What follows is a table of density, band gap and mean nearest-neighbour distance for 7 crystals that contain oxygen, all of it calculated with LDA in SIESTA.

| crystal | structure | density (g/cm³) | band gap (eV) | mean nearest-neighbour distance (Å) |
|---|---|---|---|---|
| AlBiO3 | cubic perovskite | 9.09 | 1.562 | 2.02 |
| InAg5SbO6 | P312 | 8.13 | 0.000 | 2.12 |
| BaO | P4/nmm | 6.73 | 3.254 | 2.55 |
| HfTi3O8 | Cmmm | 5.88 | 1.924 | 1.95 |
| Ca2In2O5 | I4/mmm | 5.08 | 0.000 | 2.19 |
| MgMnO2 | R-3m | 4.72 | 0.000 | 2.12 |
| Mg3ZnO4 | P4/mmm | 4.56 | 2.884 | 2.09 |

In this table I find no clear connection between the mean nearest-neighbour distance and the band gap. The mean nearest-neighbour distances range from 1.95 Å for HfTi3O8 up to 2.55 Å for BaO. Measured volumes are usually slightly larger than those from LDA, so the densities from LDA are slightly too high.